We collect here the mean nearest-neighbour distance and surface energy of 6 films with (100) faces that contain sulfur. PET-OMAD-S calculations in UPET provide every value.

```
crystal          crystal structure   film  mean nearest-neighbour distance (Å)  surface energy (J/m²)
ZnCu2PbS4(100)                 I-4  5.5 Å                                2.267                  0.447
Be2Cd3TeS4(100)              I-4m2  5.8 Å                                2.279                  0.403
Zn5Se3S2(100)                I-4m2  6.0 Å                                2.326                  0.462
ZnCd4Se2S3(100)               Imm2  6.2 Å                                2.430                  0.403
NaBiS2(100)                   Fdd2  8.1 Å                                2.605                  0.366
Hg5Te4S(100)                  Imm2  9.1 Å                                2.661                  0.142
```

As a rule, the crystals with the higher surface energy show the smaller mean nearest-neighbour distance. Compare Zn5Se3S2(100) with ZnCu2PbS4(100): the surface energy of Zn5Se3S2(100), 0.462 J/m², exceeds that of ZnCu2PbS4(100), 0.447 J/m², yet the mean nearest-neighbour distance of Zn5Se3S2(100), 2.326 Å, is larger than the 2.267 Å of ZnCu2PbS4(100). Hg5Te4S(100) has the largest mean nearest-neighbour distance in the table, 2.661 Å, and ZnCu2PbS4(100) the smallest, 2.267 Å.